# Density of states near the Fermi level, degree of spin polarisation near the Fermi level and maximum atomic spin moment in crystals that contain vanadium from calculations

Here, 8 crystals that contain vanadium are listed with their density of states near the Fermi level, degree of spin polarisation near the Fermi level and maximum atomic spin moment. Each value was computed with RPBE in SIESTA 5.4.2. The atomic positions and cells were relaxed with PBEsol beforehand.

```
crystal           DOS within 0.2 eV of the Fermi level (states/eV per atom)  degree of spin polarisation (%)  max. spin moment of an atom (μB)
VFeO3 (R32)                                                            0.73                            19.08                             3.604
NbVO4 (I-4m2)                                                          0.55                            89.82                             1.689
Zr2VN (P6_3/mmc)                                                       0.90                            29.10                             1.501
V2FeRu (P4/mmm)                                                        1.16                            40.71                             1.439
Na2VCS (P-6m2)                                                         0.60                            34.44                             1.325
VO2 (rutile)                                                           0.47                            98.51                             1.042
VO2 (P4_2/mnm)                                                         0.47                            98.56                             1.032
TiVO4 (Cmmm)                                                           0.47                            99.90                             0.927
```

I split the table into two groups. The 5 crystals that contain oxygen have a mean density of states near the Fermi level of 0.54 states/eV per atom. For the rest, the mean is 0.89 states/eV per atom. The degree of spin polarisation near the Fermi level and the density of states near the Fermi level seem to move in opposite directions. There may be exceptions to this. One exception can be seen when V2FeRu is compared with VFeO3. V2FeRu has the higher degree of spin polarisation near the Fermi level, 40.71 % against 19.08 %. But its density of states near the Fermi level is higher, 1.16 states/eV per atom against 0.73 states/eV per atom.